For 9 sheets that contain fluorine, the ionisation energy and band gap were calculated with r2SCAN. The calculations were run in the unnamed code, and the results are collected in the table.

| crystal | ionisation energy (eV) | band gap (eV) |
|---|---|---|
| SrIF | 7.080 | 5.250 |
| BaIF | 7.155 | 4.885 |
| CaBiS2F | 5.103 | 1.036 |
| AlF3 | 11.190 | 9.790 |
| BaCaBi2S4F2 | 5.398 | 1.153 |
| BaSrI2F2 | 7.113 | 5.042 |
| CrOF | 6.986 | 2.054 |
| MnSb2F12 | 8.509 | 2.893 |
| BaBiS2F | 5.554 | 1.266 |

Of all crystals in the table, CaBiS2F has the lowest ionisation energy (5.103 eV) and AlF3 the highest (11.190 eV). When the crystals are compared by ionisation energy, those with the higher values are mostly found to have a larger band gap too.

MnSb2F12 and SrIF go against this. Although the ionisation energy of MnSb2F12 (8.509 eV) is higher than that of SrIF (7.080 eV), a smaller band gap is obtained for MnSb2F12: 2.893 eV against 5.250 eV. Averaged over the 3 crystals that contain sulfur, the ionisation energy is 5.352 eV. For the remaining crystals, the average is 8.005 eV.